## Sheets that contain tellurium: mean nearest-neighbour distance, layer spacing and interlayer binding energy

For each of 14 sheets that contain tellurium, mean nearest-neighbour distance, layer spacing and interlayer binding energy are given. These were obtained with PET-OMAD-S+D3(BJ), run in UPET.

\begin{tabular}{lrrrr}
\hline
crystal & form & mean nearest-neighbour distance (Å) & layer spacing (Å) & binding energy of the two layers (J/m²) \\
\hline
BiSbTe3 & parallel, Te over Te & 3.01 & 10.9571 & 0.3870 \\
Bi2Te2Se & turned 180°, Te over Te & 3.01 & 10.7727 & 0.3806 \\
Y2Te2Se & parallel, Te over Y & 2.93 & 9.8439 & 0.5800 \\
BiSbTe2S & turned 180°, Te over Te & 2.92 & 10.5123 & 0.3904 \\
InBiTe2Se & turned 180°, Te over Se & 2.92 & 9.5537 & 0.6652 \\
Sb2TeSe2 & turned 180°, Se over Se & 2.84 & 10.3378 & 0.3965 \\
Sb2TeSeS & parallel, Te over S & 2.82 & 10.2313 & 0.4123 \\
ScSbTe2Se & turned 180°, Se over Sc & 2.81 & 9.6597 & 0.6796 \\
ScBiTeSe2 & turned 180°, Te over Sc & 2.79 & 9.5340 & 0.7217 \\
InTe & turned 180°, Te over In & 2.78 & 8.5180 & 0.4803 \\
GaInTe2 & parallel, Te over a hollow & 2.66 & 8.2423 & 0.4971 \\
GaInTeSe & parallel, Se over a hollow & 2.61 & 8.0521 & 0.4974 \\
WTeS & turned 180°, S over W & 2.50 & 6.2768 & 1.0643 \\
MoTeS & parallel, S over Te & 2.50 & 6.8003 & 0.7362 \\
\hline
\end{tabular}

BiSbTe3 has the largest layer spacing in the table, at 10.9571 Å. WTeS has the smallest, at 6.2768 Å. A tendency is seen: as the mean nearest-neighbour distance rises, the layer spacing mostly rises with it. Against this trend, the layer spacing of InBiTe2Se (9.5537 Å) is smaller than that of Sb2TeSeS (10.2313 Å), even though the mean nearest-neighbour distance of InBiTe2Se (2.92 Å) is larger than that of Sb2TeSeS (2.82 Å).